### Results for crystals of space group P-4m2 that contain carbon: Poisson's ratio, longitudinal speed of sound, Debye temperature and band gap

For 6 crystals of space group P-4m2 that contain carbon, the Poisson's ratio, longitudinal speed of sound, Debye temperature and band gap were calculated with PBE using GPAW, and the results are gathered in the following table.

| crystal | Poisson's ratio | longitudinal speed of sound (km/s) | elastic Debye temperature (K) | band gap (eV) |
|---|---|---|---|---|
| GeC3 | 0.161 | 10.333 | 1042.86 | 1.33 |
| Ge3C | 0.233 | 5.631 | 421.77 | 0.00 |
| Si3C | 0.232 | 9.255 | 731.84 | 0.00 |
| HfSiC2 | 0.381 | 5.587 | 347.46 | 0.00 |
| SnC3 | 0.236 | 7.715 | 686.25 | 0.25 |
| GeSiC2 | 0.174 | 9.538 | 873.05 | 1.50 |

- The mean band gap is 0.94 eV among the 3 crystals that contain germanium and 0.08 eV among those that do not.
- There is a general tendency for the longitudinal speed of sound to increase along with the band gap: a larger band gap usually goes together with a higher longitudinal speed of sound.
- SnC3 runs against this tendency: its band gap of 0.25 eV is larger than that of Si3C (0.00 eV), yet its longitudinal speed of sound, 7.715 km/s, is lower than the 9.255 km/s found for Si3C.

As is usual for PBE, the calculated band gaps are likely to be somewhat smaller than measured values.